Using VASP with HSE06, the minimum direct gap, ionisation energy and electron affinity were calculated for each of 13 films with (11-20) faces, and the table records the results. The calculations started from structures that had been relaxed with r2SCAN.

```
crystal            crystal structure    film  minimum direct gap (eV)  ionisation energy (eV)  electron affinity (eV)
SrAlSnH(11-20)                  P3m1   8.9 Å                     0.94                   4.098                   3.311
MgTe(11-20)                 wurtzite  13.8 Å                     3.41                   6.406                   2.996
ZnGeN2(11-20)                    R3m   9.6 Å                     1.36                   5.995                   4.635
Sc3AlN4(11-20)                  R-3m   7.8 Å                     1.33                   3.864                   2.585
MgZnCd3Te5(11-20)                R3m   4.5 Å                     2.96                   6.012                   3.057
B5SbAs4(11-20)                   R3m   6.9 Å                     1.51                   5.579                   4.456
AlGa2Sb2As(11-20)               P3m1   6.4 Å                     0.99                   5.289                   4.543
KBrO3(11-20)                     R3m  14.8 Å                     5.47                   7.426                   1.955
ZnCdO2(11-20)                    R3m   3.4 Å                     3.13                   6.364                   3.445
Al4SbAsP2(11-20)                 R3m   8.1 Å                     1.93                   5.575                   3.988
GaIn2Sb2As(11-20)               P3m1   6.6 Å                     1.12                   5.094                   4.287
BaAgAs(11-20)               P6_3/mmc   4.6 Å                     1.33                   3.714                   2.382
AlGa2SbAs2(11-20)               P3m1   4.1 Å                     2.30                   5.662                   3.457
```

Crystals with a higher ionisation energy mostly had a larger minimum direct gap as well, though the tendency was not strict. One exception was AlGa2Sb2As(11-20). Its ionisation energy of 5.289 eV was higher than the 3.864 eV of Sc3AlN4(11-20), but its minimum direct gap of 0.99 eV was smaller than the 1.33 eV of Sc3AlN4(11-20). In this set, the minimum direct gap ranged from 0.94 eV for SrAlSnH(11-20) to 5.47 eV for KBrO3(11-20).